Volume per atom and density for crystals of space group Pm-3m that contain silicon

Using the unnamed code with PBE, we calculated the volume per atom and density of 10 crystals of space group Pm-3m that contain silicon, and the results are collected in the table. Unlike the other columns, the mean atomic mass comes directly from the formula, not from calculation.

| crystal | volume per atom (Å³) | density (g/cm³) | mean atomic mass (u) |
|---|---|---|---|
| TaRh3Si | 16.57 | 10.37 | 104 |
| Nb4Si | 20.19 | 6.58 | 80 |
| K3ScSi | 64.56 | 0.98 | 38 |
| W3Si2 | 17.82 | 11.32 | 122 |
| MnSi6 | 31.07 | 1.71 | 32 |
| Si2P3 | 18.12 | 2.73 | 30 |
| Mg3SiO | 15.05 | 2.58 | 23 |
| Zr2Si3 | 23.09 | 3.84 | 53 |
| Si3SnSe4 | 21.32 | 5.05 | 65 |
| Si | 16.24 | 2.87 | 28 |

Among all entries, W3Si2 shows the highest density (11.32 g/cm³) and K3ScSi the lowest (0.98 g/cm³). Sorting by density shows a tendency: the higher the density, the higher the mean atomic mass, with some departures. Consider Si and K3ScSi. Although the density of Si is higher (2.87 g/cm³ against 0.98 g/cm³), its mean atomic mass is lower: 28 u against 38 u. More room per atom decides the case of K3ScSi and Si: 64.56 Å³ against 16.24 Å³. With density equal to mean atomic mass over volume per atom, this makes K3ScSi the less dense crystal despite its heavier atoms.